Calculated Drude plasma energy and product of resistivity and mean free path for crystals of space group I4/mmm

The values below were calculated, not measured. They cover Drude plasma energy and product of resistivity and mean free path for 14 crystals of space group I4/mmm and were obtained with r2SCAN in the unnamed plane-wave code. The mean atomic mass needed no calculation beyond the formula.

```
crystal	Drude plasma energy (eV)	mean atomic mass (u)	resistivity × mean free path (×10⁻¹⁶ Ω m²)
Ru2W	7.43	129	5.04
RuMo2	7.36	98	5.05
HfTa2C3	6.91	96	9.23
YNi2Si2	5.07	52	10.39
Nb3Cu2	4.97	81	10.42
Ag3Pd	7.44	108	10.50
Ti2In	3.88	70	11.16
Hf2Pd	4.77	154	12.12
CaNi2P2	4.68	44	12.37
LaRh2B2C	4.43	63	14.65
Li2YB2C	3.96	23	16.88
LaRu2Si2	4.17	79	17.11
ZrHf2C3	3.34	81	31.03
ZrTi2C3	2.93	37	33.16
```

The Drude plasma energy ranged from 2.93 eV for ZrTi2C3 to 7.44 eV for Ag3Pd. A tendency showed between product of resistivity and mean free path and Drude plasma energy: as one rose, the other mostly fell. Against this tendency, Ag3Pd had a larger product of resistivity and mean free path than HfTa2C3 (10.50 ×10⁻¹⁶ Ω m² and 9.23 ×10⁻¹⁶ Ω m²) but a higher Drude plasma energy (7.44 eV and 6.91 eV). Likewise, LaRh2B2C had a larger product of resistivity and mean free path than Ti2In (14.65 ×10⁻¹⁶ Ω m² against 11.16 ×10⁻¹⁶ Ω m²), while the Drude plasma energy of LaRh2B2C (4.43 eV) was higher than that of Ti2In (3.88 eV).